### Calculated mean nearest-neighbour distance, maximum zone-centre phonon frequency without LO shift and minimum optical phonon frequency of crystals that contain sulfur

We calculated the mean nearest-neighbour distance, maximum zone-centre phonon frequency without LO shift and minimum optical phonon frequency of 10 crystals that contain sulfur using MACE-MPA-0 as implemented in MACE, and the results are collected in the following table. The column of mean atomic masses is derived from the formulas and is not a result of the calculations.

```
crystal    structure  mean atomic mass (u)  mean nearest-neighbour distance (Å)  max. phonon at Γ, no LO shift (cm⁻¹)  min. optical phonon at Γ (cm⁻¹)
Mg6CdS7         R-3m                    34                               2.6163                                 387.8                             50.6
CaS2            Immm                    35                               2.3837                                 444.8                            131.9
ZrHfTi2S8       Amm2                    52                               2.4943                                 321.9                             38.0
TaNbS8          P422                    53                               2.2997                                 276.0                            104.3
RuS2          rutile                    55                               2.3178                                 379.6                             58.9
TaVS5           I4mm                    56                               2.2498                                 446.4                            −94.0
Zn2SeS          R-3m                    60                               2.5991                                 224.5                            −68.8
CsYSO           Pmm2                    67                               2.4952                                 378.3                             47.7
In3Te2S       I4/mmm                   105                               2.9289                                 168.0                            −67.5
SnPbSeS       P4/mmm                   109                               3.0205                                 101.2                           −121.2
```

A lower mean atomic mass is mostly found in crystals whose minimum optical phonon frequency is higher. Not all pairs follow the trend. For TaNbS8, the minimum optical phonon frequency is higher than for Mg6CdS7 (104.3 cm⁻¹ against 50.6 cm⁻¹), while the mean atomic mass of TaNbS8 (53 u) is higher than that of Mg6CdS7 (34 u). Although Zn2SeS and In3Te2S have nearly the same minimum optical phonon frequency (−68.8 cm⁻¹ and −67.5 cm⁻¹), their mean atomic masses differ clearly, at 60 u and 105 u. In the phonon frequencies listed in this table, negative values denote imaginary frequencies, which indicate that the structure is not stable in this form.